Crystals of three elements: formation energy and volume per atom

Here we collect the formation energy and volume per atom of 20 crystals of three elements. The values come from calculations with TPSS, run in VASP 6.6.1. The mean atomic mass comes from the chemical formula, not from the calculations.

| crystal | mean atomic mass (u) | formation energy (eV/atom) | volume per atom (Å³) |
|---|---|---|---|
| YBO3 (cubic perovskite) | 30 | -2.406 | 8.34 |
| Al3BN4 (P-43m) | 18 | -1.188 | 9.32 |
| ZnGeO3 (R3c) | 37 | -1.554 | 9.83 |
| AlGaO3 (C2/m) | 29 | -2.501 | 10.21 |
| AlInO3 (R3m) | 38 | -2.006 | 10.44 |
| Al3InO6 (C2/m) | 29 | -2.644 | 10.93 |
| LiInO2 (I4_1/amd) | 38 | -1.784 | 10.99 |
| AlGa5N6 (R3) | 38 | -0.677 | 11.43 |
| TiSiC2 (R3m) | 25 | -0.181 | 11.80 |
| ZrMoN2 (P-6) | 54 | -1.058 | 11.82 |
| LiYO2 (I4_1/amd) | 32 | -2.990 | 12.74 |
| GaIn2N3 (Cm) | 57 | -0.063 | 14.42 |
| Ti3NbSi4 (Pmmm) | 44 | -0.540 | 14.63 |
| TiAl2W (Pmmm) | 71 | -0.229 | 15.47 |
| InIrP (half-Heusler) | 113 | 0.089 | 18.84 |
| Ge2SeS (P4/mmm) | 64 | -0.242 | 20.84 |
| Al3As2P (P3m1) | 44 | -0.536 | 22.36 |
| ZnHgSe2 (P3m1) | 106 | -0.395 | 26.65 |
| Mg3Te2Se (Imm2) | 68 | -1.055 | 31.62 |
| KGeSb (P6_3mc) | 78 | -0.275 | 31.79 |

- There is a trend between the volume per atom and the mean atomic mass. Crystals with a larger volume per atom mostly show a higher mean atomic mass.
- TiSiC2 and ZnGeO3 go against this trend. TiSiC2 has the larger volume per atom of the two, 11.80 Å³ against 9.83 Å³. Yet its mean atomic mass is lower: 25 u against 37 u.
- Crystals that contain selenium number 3. On average their volume per atom is 26.37 Å³, against 13.84 Å³ for the others.
- KGeSb has the largest volume per atom in the table, 31.79 Å³. YBO3 has the smallest, 8.34 Å³.